**Screening crystals that contain nitrogen by mean nearest-neighbour distance, formation energy and density**

Here we give the mean nearest-neighbour distance, formation energy and density for 10 crystals that contain nitrogen. These are calculated values, obtained with PBE in CP2K 2026.2. Mean atomic masses were not computed in this study but derived from the formulas. PBE usually gives volumes slightly larger than measured, and so densities slightly too low.

| crystal | structure | mean nearest-neighbour distance (Å) | formation energy (eV/atom) | density (g/cm³) | mean atomic mass (u) |
|---|---|---|---|---|---|
| Hf5PCN3 | Cm | 2.2428 | -1.46 | 12.52 | 97.7 |
| Ta2NbCN2 | Cm | 2.0905 | -0.93 | 11.65 | 82.5 |
| HfTiTa2N4 | Pmm2 | 2.1883 | -1.46 | 12.59 | 80.5 |
| TaCr2MoCN3 | P3m1 | 2.0858 | -0.44 | 9.57 | 54.4 |
| GaInN2 | P3m1 | 2.0367 | -0.13 | 6.26 | 53.1 |
| NiSnN2 | P3m1 | 2.0194 | 0.55 | 6.41 | 51.4 |
| YGa4InN6 | Cm | 2.0194 | -0.55 | 5.82 | 47.2 |
| ZrSiGe2N4 | I-4 | 1.9600 | -0.29 | 4.55 | 40.1 |
| Ti2N | I4_1/amd | 2.0530 | -1.35 | 4.76 | 36.6 |
| GaBPN | P3m1 | 1.7898 | -0.43 | 4.31 | 31.4 |

Sorting the table by formation energy shows the mean nearest-neighbour distance mostly decreasing as the formation energy increases. The trend has exceptions. NiSnN2 has a higher formation energy than GaBPN (0.55 eV/atom against -0.43 eV/atom), yet its mean nearest-neighbour distance, 2.0194 Å, is larger than that of GaBPN, 1.7898 Å.